Maximum gap near the Fermi level and outward shift of the neighbours of point defects in crystals that contain gallium

The following table contains calculated values of maximum gap near the Fermi level and outward shift of the neighbours for 16 point defects in crystals that contain gallium. The calculations were carried out in the unnamed plane-wave code with r2SCAN.

| crystal | crystal structure | defect | max. gap near the Fermi level (eV) | mean outward shift of neighbours (Å) |
|---|---|---|---|---|
| AlGa3O6 | R3 | Ga-on-Al antisite, cell of 40 atoms | 4.12 | 0.051 |
| Al3GaO6 | Cm | O vacancy (site 2 of 6), cell of 29 atoms | 3.56 | -0.128 |
| Ga3PO7 | R3m | O vacancy (3-fold site), cell of 32 atoms | 3.35 | 0.031 |
| AlGa2InO6 | R3 | In-on-Al antisite, cell of 40 atoms | 3.34 | 0.166 |
| ZnGa2S4 | I-4 | Ga vacancy (site 2 of 2), cell of 34 atoms | 2.39 | -0.027 |
| InGaZnO4 | Imma | Zn-on-In antisite, cell of 28 atoms | 1.93 | -0.071 |
| Ga2CdO4 | spinel | Cd-on-Ga antisite, cell of 28 atoms | 1.61 | 0.191 |
| Ga2HgSe4 | I-4 | Hg-on-Ga antisite (site 1 of 2), cell of 35 atoms | 1.24 | 0.218 |
| Ga5As4P | Imm2 | P-on-As antisite (site 2 of 2), cell of 30 atoms | 1.23 | -0.063 |
| Al3Ga2InN6 | Pm | N-on-Al antisite (site 3 of 3), cell of 24 atoms | 1.16 | 0.121 |
| YScGaN3 | P3m1 | Y-on-Ga antisite, cell of 24 atoms | 0.82 | 0.091 |
| GaAlSb2 | P3m1 | Al-on-Ga antisite, cell of 36 atoms | 0.61 | 0.010 |
| Ga2InP3 | P6_3mc | Ga-on-P antisite (next to 4 Ga), cell of 36 atoms | 0.59 | 0.068 |
| AlGa7As8 | Pm | As-on-Ga antisite (site 5 of 5), cell of 32 atoms | 0.47 | 0.144 |
| GaInP2 | P3m1 | P-on-In antisite, cell of 36 atoms | 0.40 | -0.098 |
| GaBAs2 | R3m | As-on-Ga antisite, cell of 28 atoms | 0.37 | 0.123 |

No clear relation between outward shift of the neighbours and maximum gap near the Fermi level can be seen in this table. Of all crystals in the table, the Hg-on-Ga antisite in Ga2HgSe4 has the largest outward shift of the neighbours, 0.218 Å, while the O vacancy in Al3GaO6 has the smallest outward shift of the neighbours, -0.128 Å.